**Calculated maximum zone-centre phonon frequency without LO shift, formation energy and density of crystals of space group C222**

For 13 crystals of space group C222, the maximum zone-centre phonon frequency without LO shift, formation energy and density were calculated with SevenNet-0, using SevenNet. The values are collected below.

```
crystal     max. phonon at Γ, no LO shift (cm⁻¹)  formation energy (eV/atom)  density (g/cm³)
Ge2SnO6                                      964                     −1.5111            3.560
MgZn3Cd2O6                                   509                     −1.4991            5.420
Hf2GeO6                                      964                     −2.7719            4.357
K4AuPd3Pb4                                   139                     −0.2235            7.632
TiSi2O6                                     1129                     −2.9070            2.301
GeC2O6                                      1126                     −1.0267            3.313
Ta4Al11Ni                                    337                     −0.3246            7.150
Ga3InGe2S8                                   326                     −0.3060            4.123
HfTa2Si6                                     356                     −0.4918            8.663
Ti2SnO6                                      930                     −2.4890            2.671
ZrHfNb2O8                                    658                     −2.9173            5.785
Ti2GeO6                                      971                     −2.5923            2.535
ZrGe2O6                                      966                     −2.1364            3.086
```

Sorting by formation energy roughly sorts by maximum zone-centre phonon frequency without LO shift as well, but in the opposite direction. This does not hold for GeC2O6 against ZrHfNb2O8. With −1.0267 eV/atom its formation energy is higher than the −2.9173 eV/atom of ZrHfNb2O8, but its maximum zone-centre phonon frequency without LO shift is higher: 1126 cm⁻¹ compared with 658 cm⁻¹. Averaged over the 9 crystals that contain oxygen, the formation energy is −2.2056 eV/atom. Over the rest it is −0.3365 eV/atom. Of the crystals in the table, K4AuPd3Pb4 has the highest formation energy, −0.2235 eV/atom, and ZrHfNb2O8 the lowest, −2.9173 eV/atom. Whether every crystal listed here can actually be made is not something these calculations tell us. Some are known only on paper.